**Exercise: minimum optical phonon frequency, Young's modulus and elastic constant C12 for a set of crystals of space group P-4m2**

Here 10 crystals of space group P-4m2 are set out with their minimum optical phonon frequency, Young's modulus and elastic constant C12. None of these figures is measured: each was computed with PET-OMAD-S in UPET.

<table>
<tr><th>crystal</th><th>min. optical phonon at Γ (cm⁻¹)</th><th>Young's modulus (GPa)</th><th>C12 (GPa)</th></tr>
<tr><td>Al2W5Mo</td><td>116</td><td>332.20</td><td>125.0</td></tr>
<tr><td>Ti2ZnCuSi4</td><td>134</td><td>204.60</td><td>109.8</td></tr>
<tr><td>Hf2ZnCuSi4</td><td>99</td><td>205.48</td><td>101.8</td></tr>
<tr><td>Zr2ZnCuSi4</td><td>131</td><td>211.63</td><td>87.1</td></tr>
<tr><td>GaInN2</td><td>140</td><td>182.57</td><td>61.0</td></tr>
<tr><td>Cd3HgTe4</td><td>20</td><td>33.91</td><td>24.3</td></tr>
<tr><td>Li2CuS2</td><td>152</td><td>37.49</td><td>23.6</td></tr>
<tr><td>Zn4Te3Se</td><td>47</td><td>61.57</td><td>22.7</td></tr>
<tr><td>LiIn3As2Se2</td><td>40</td><td>47.64</td><td>19.6</td></tr>
<tr><td>Li3MgCd4</td><td>37</td><td>54.49</td><td>3.1</td></tr>
</table>

The elastic constant C12 is highest for Al2W5Mo (125.0 GPa) and lowest for Li3MgCd4 (3.1 GPa). The Young's modulus and the elastic constant C12 broadly rise together: the crystals with a higher Young's modulus are, for the most part, those with a higher elastic constant C12.

This does not hold for every pair. Although the Young's modulus of Li3MgCd4 (54.49 GPa) is higher than that of Cd3HgTe4 (33.91 GPa), the elastic constant C12 of Li3MgCd4 is lower: 3.1 GPa against 24.3 GPa. Comparing Zr2ZnCuSi4 with Ti2ZnCuSi4 gives another exception. Although Zr2ZnCuSi4 has the higher Young's modulus, at 211.63 GPa against 204.60 GPa, its elastic constant C12 of 87.1 GPa is lower than the 109.8 GPa found for Ti2ZnCuSi4.